The table lists volume per atom and electronic permittivity for 6 crystals that contain zirconium, calculated with PBEsol in the unnamed plane-wave code. The atomic mass column is taken from the chemical formula alone.

```
crystal          volume per atom (Å³)  electronic relative permittivity  mean atomic mass (u)
Zr3Si3N8 (Pm)                   13.50                               6.2                 33.57
Zr3Si3N8 (R3)                   11.65                               7.2                 33.57
ZrO2 (Pbca)                     13.19                               4.8                 41.07
Cs2ZrF6 (Fm-3m)                 21.66                               2.2                 52.34
ZrTiO4 (Pmma)                   12.74                               5.5                 33.85
ZrSiO4 (P2_1/c)                 10.03                               4.8                 30.55
```

- The largest volume per atom belongs to Cs2ZrF6 (21.66 Å³), the smallest to ZrSiO4 (10.03 Å³).
- A larger volume per atom is mostly found in crystals whose mean atomic mass is higher.
- An exception: ZrTiO4 has a higher mean atomic mass than Zr3Si3N8 (Pm) (33.85 u against 33.57 u), while its volume per atom is smaller (12.74 Å³ against 13.50 Å³).
- Split by whether they contain silicon, the crystals give mean volume per atom values of 11.73 Å³ (3 crystals) and 15.86 Å³ (the rest).